Computed values of mean nearest-neighbour distance and minimum direct gap: crystals that contain zinc

Values of mean nearest-neighbour distance and minimum direct gap are given for 9 crystals that contain zinc. All were calculated with PBE+D3 in CP2K.

\begin{tabular}{lrrr}
\hline
crystal & structure & mean nearest-neighbour distance (Å) & minimum direct gap (eV) \\
\hline
MgZnF4 & Cmmm & 2.030 & 4.747 \\
MgZnSn2O4 & I4mm & 2.090 & 1.549 \\
MgZn3S4 & Cm & 2.349 & 2.300 \\
Zn5PbS6 & P3m1 & 2.374 & 1.169 \\
Zn2Cd2SeS3 & Pm & 2.420 & 0.897 \\
MgZn2Se3 & Imm2 & 2.472 & 1.674 \\
Zn2As3I & C2/c & 2.524 & 1.190 \\
MgZnTe2 & P-4m2 & 2.703 & 1.500 \\
ZnPb3S4 & R-3m & 2.835 & 0.459 \\
\hline
\end{tabular}

Crystals with a larger mean nearest-neighbour distance tend to have a smaller minimum direct gap. The tendency does not hold in every case. Compare MgZnTe2 and Zn2Cd2SeS3: the former has the larger mean nearest-neighbour distance (2.703 Å against 2.420 Å), but its minimum direct gap is larger (1.500 eV against 0.897 eV). The comparison of MgZn2Se3 with Zn5PbS6 is also not in line with the tendency: MgZn2Se3 has the larger mean nearest-neighbour distance of the two (2.472 Å for MgZn2Se3, 2.374 Å for Zn5PbS6), and nevertheless its minimum direct gap is larger (1.674 eV for MgZn2Se3, 1.169 eV for Zn5PbS6). Across the table, the mean nearest-neighbour distance ranges from 2.030 Å for MgZnF4 to 2.835 Å for ZnPb3S4.